## Computed formation energy and band gap for crystals of space group P-6 that contain sulfur

The table covers 7 crystals of space group P-6 that contain sulfur. Their formation energy and band gap were obtained from calculations with PBE in CP2K 2026.2.

| crystal | formation energy (eV/atom) | band gap (eV) |
|---|---|---|
| LiY3TeSeS3 | -1.47 | 1.49 |
| Ba2MgS3 | -1.55 | 1.34 |
| Ba2ZnS3 | -1.42 | 1.14 |
| Ba2MnS3 | -1.38 | 0.22 |
| ZnW6SiS6 | -0.14 | 0.00 |
| Ca2Hg2CS | -0.11 | 0.00 |
| Ba2CuS3 | -1.15 | 0.00 |

The highest formation energy belongs to Ca2Hg2CS and the lowest formation energy to Ba2MgS3. Formation energy and band gap mostly move in opposite directions in this set. LiY3TeSeS3 and Ba2MgS3 do not follow this: LiY3TeSeS3 has the higher formation energy (-1.47 eV/atom against -1.55 eV/atom), but its band gap is larger (1.49 eV against 1.34 eV). Crystals that contain barium, 4 in total, average -1.38 eV/atom in formation energy. The remaining crystals average -0.57 eV/atom.

Whether every crystal here can be synthesised is not established by the calculations, and some are purely hypothetical.